# Data set: effective electron mass, band gap, formation energy and volume per atom of crystals that contain lead

For 6 crystals that contain lead, we report the effective electron mass, band gap, formation energy and volume per atom as obtained from calculations with PBE+D3(BJ), run in CP2K 2026.2.

```
crystal      structure  electron mass (mₑ)  band gap (eV)  formation energy (eV/atom)  volume per atom (Å³)
Cs2Pb2I3Cl3      P-4m2               0.360           1.73                      -1.441                 44.32
ZnPbNCl           P3m1               0.333           1.36                      -0.207                 23.06
Li2GePbS4          I-4               0.912           1.08                      -0.826                 23.48
CaSn2PbO6         Pmm2               0.246           1.06                      -1.730                 13.92
Cd2PbSe3         I-4m2               0.249           0.95                      -0.430                 32.51
SrSn2PbO6         Pmm2               0.222           0.91                      -1.776                 14.04
```

Of all entries, Li2GePbS4 has the largest effective electron mass, at 0.912 mₑ, while SrSn2PbO6 has the smallest effective electron mass, at 0.222 mₑ. Looking at the effective electron mass and the band gap side by side, the two tend to increase together: a larger effective electron mass mostly comes with a larger band gap. One departure from this trend is Li2GePbS4: its effective electron mass of 0.912 mₑ is larger than that of Cs2Pb2I3Cl3 (0.360 mₑ), yet its band gap, 1.08 eV, is smaller than the 1.73 eV of Cs2Pb2I3Cl3.